# Net spin moments per atom of crystals of space group C2/m

We now look at 15 crystals of space group C2/m. Their net spin moments per atom, as given below, come from PBEsol calculations carried out in Quantum ESPRESSO. The mean atomic mass follows from the formula and does not depend on the calculations.

```
crystal     mean atomic mass (u)  net moment per atom (μB)
Li2CrCoO4                   23.6                      0.00
MnPb4Te3S2                 133.1                      0.50
Li2FeO3                     19.6                      0.33
FeCo2                       57.9                      1.93
FeH4Cl2O2                   18.1                      0.44
Fe2Ni5                      57.9                      1.19
LaCoAs3                     84.5                      0.10
Fe4Co                       56.5                      2.31
Ni6Pt                       78.2                      0.61
Ta4Cr2N3                    96.6                      0.21
TaVSe5                      89.5                      0.08
Fe2SO                       39.9                      0.00
RbCr5S8                     43.0                      1.07
Li2CoNiO4                   24.4                      0.12
Li3NbCu4O8                  31.0                      0.12
```

We find no clear connection between the net spin moment per atom and the mean atomic mass in these crystals. For the 6 crystals that contain iron, the mean net spin moment per atom comes to 1.03 μB. The remaining crystals average 0.31 μB.